The following table collects the calculated distance to the site's neighbours, change in volume per atom and maximum atomic spin moment of 9 point defects in crystals that contain molybdenum. The calculations were carried out in VASP 6.6.1 at the PBE+D3(BJ) level.

\begin{tabular}{lrrrrr}
\hline
crystal & crystal structure & defect & mean distance to neighbours (Å) & change in volume (\%) & max. spin moment of an atom (μB) \\
\hline
ZrMoS4 & P-6m2 & V-doped, cell of 24 atoms & 2.3745 & -3.316 & 0.826 \\
TaMoSe2S2 & P-6m2 & Fe-doped, cell of 24 atoms & 2.4311 & -1.373 & 1.195 \\
NbMoSe2S2 & P-6m2 & Fe-doped, cell of 24 atoms & 2.4307 & -1.199 & 1.097 \\
WMo2S6 & Cm & Fe-doped, cell of 27 atoms & 2.2925 & -0.671 & 1.077 \\
MoS2 & P6\_3/mmc & Fe-doped, +1\% biaxial strain in the (0001) plane, cell of 24 atoms & 2.3324 & -0.565 & 1.788 \\
NbMoTe2Se2 & P-6m2 & 11.1\% V & 2.5294 & -0.348 & 0.987 \\
TaMoTe2S2 & P-6m2 & V-doped, cell of 24 atoms & 2.7236 & 0.009 & 0.909 \\
VMo3S8 & P-6m2 & 4.17\% Br & 2.5285 & 0.983 & 0.000 \\
TiMoTeS3 & P3m1 & 16.7\% Sb & 2.8597 & 3.182 & 0.215 \\
\hline
\end{tabular}

Crystals with a larger distance to the site's neighbours tend to have a larger change in volume per atom as well. The tendency does not hold for Fe-doped TaMoSe2S2 and Fe-doped MoS2. With a distance to the site's neighbours of 2.4311 Å, Fe-doped TaMoSe2S2 exceeds Fe-doped MoS2 (2.3324 Å), but the change in volume per atom of Fe-doped TaMoSe2S2, −1.373 %, is smaller than that of Fe-doped MoS2, −0.565 %.